## Crystals of space group R3m and their calculated elastic constant C12 and elastic constant C33

The table below lists the elastic constant C12 and elastic constant C33 of 9 crystals of space group R3m, all calculated with MACE-MPA-0 in MACE.

```
crystal       C12 (GPa)  C33 (GPa)
Mn4Te2SeS            26         63
NbGe2Sb              41         44
RbKNb2O6             62        186
ZrHfPb2O6            97        180
AlGaIn2Cd2O8        104        252
LuSc3AlN5           117        456
Hf4NiPt3Ge4         127        263
Zr3Ti4N7            155        426
Zr2HfNb2N5          195        393
```

The highest elastic constant C33 in the table belongs to LuSc3AlN5 (456 GPa), the lowest to NbGe2Sb (44 GPa). The elastic constant C12 and the elastic constant C33 go roughly hand in hand: a higher elastic constant C12 usually comes with a higher elastic constant C33.

An exception is found in Zr2HfNb2N5 and LuSc3AlN5, where the crystal with the higher elastic constant C12, Zr2HfNb2N5 (195 GPa against 117 GPa), has the lower elastic constant C33, 393 GPa against 456 GPa. Among the entries, 3 crystals contain nitrogen. Their elastic constant C33 averages 425 GPa, while the others average 165 GPa.